### Volume per atom, minimum optical phonon frequency and Poisson's ratio of crystals of space group P2/m

Each row holds one of 8 crystals of space group P2/m, with its volume per atom, minimum optical phonon frequency and Poisson's ratio as calculated by PBE+D3(BJ) in VASP.

| crystal | volume per atom (Å³) | min. optical phonon at Γ (cm⁻¹) | Poisson's ratio |
|---|---|---|---|
| TiPtS4 | 18.2 | −204.72 | 0.235 |
| HfPtSe4 | 22.4 | −86.29 | 0.257 |
| ScAgI4 | 34.0 | 24.52 | 0.297 |
| ScAgCl4 | 24.7 | 30.18 | 0.349 |
| ScAgBr4 | 28.2 | 34.16 | 0.318 |
| InAgI4 | 34.7 | 36.20 | 0.290 |
| MgCdCl4 | 23.6 | 64.66 | 0.284 |
| GeSeS | 20.8 | 79.53 | 0.258 |

- The Poisson's ratio and the volume per atom tend to rise together: a higher Poisson's ratio usually comes with a larger volume per atom.
- Compare ScAgCl4 with InAgI4: ScAgCl4 has a higher Poisson's ratio (0.349 against 0.290), and still its volume per atom is smaller (24.7 Å³ against 34.7 Å³).
- The series ScAgCl4 0.349, ScAgBr4 0.318, ScAgI4 0.297 replaces one element by the next one down its group, and the Poisson's ratio drops at every step.
- The mean Poisson's ratio is 0.321 among the 3 crystals that contain scandium and 0.265 among the others.
- ScAgCl4 has the highest Poisson's ratio in the table, at 0.349, and TiPtS4 has the lowest, at 0.235.

A negative value in the phonon table marks an imaginary frequency, and an imaginary frequency shows that the structure is not stable in this form.